The table below lists the product of resistivity and mean free path, c-axis Drude plasma energy, Fermi velocity and volume per atom of 13 crystals that contain titanium, all calculated with PBEsol in VASP.

```
crystal   structure  resistivity × mean free path (×10⁻¹⁶ Ω m²)  c-axis Drude plasma energy (eV)  mean Fermi velocity (×10⁵ m/s)  volume per atom (Å³)
TiTaC2        P-4m2                                        12.8                             4.69                             5.5                 13.33
HfTiN2          R3m                                        12.8                             4.47                             4.8                 13.08
TiW2         I4/mmm                                         6.6                             4.69                             4.5                 15.61
TiTaW2         P4mm                                         5.7                             5.95                             4.4                 16.17
TiTaNb2        P4mm                                         4.8                             6.54                             4.0                 17.21
TiNb3        P4/mmm                                         4.6                             6.76                             3.9                 17.16
Ti2O      CdI2 type                                        16.3                             4.66                             3.7                 11.91
Ti2CuW       P4/mmm                                         8.3                             4.64                             3.3                 14.84
Ti2Mo         P-3m1                                         8.0                             6.31                             2.8                 15.71
TiAlCoNi       P4mm                                         8.8                             4.95                             2.7                 12.27
TiH2         I4/mmm                                        15.0                             3.31                             2.5                  6.96
Ti3In        P4/mmm                                        10.2                             2.27                             1.9                 17.56
TiMoGe          R3m                                        21.9                             1.87                             1.8                 16.09
```

As a rule of thumb for this table, the c-axis Drude plasma energy is lower in crystals whose product of resistivity and mean free path is larger. The tendency does not hold everywhere. Compare Ti2O and Ti3In: the product of resistivity and mean free path is 16.3 ×10⁻¹⁶ Ω m² for Ti2O and 10.2 ×10⁻¹⁶ Ω m² for Ti3In, while the c-axis Drude plasma energy is 4.66 eV for Ti2O and 2.27 eV for Ti3In, so the c-axis Drude plasma energy of Ti2O is higher. Averaged over the 3 crystals that contain tungsten, the product of resistivity and mean free path is 6.9 ×10⁻¹⁶ Ω m². For the rest it is 11.5 ×10⁻¹⁶ Ω m².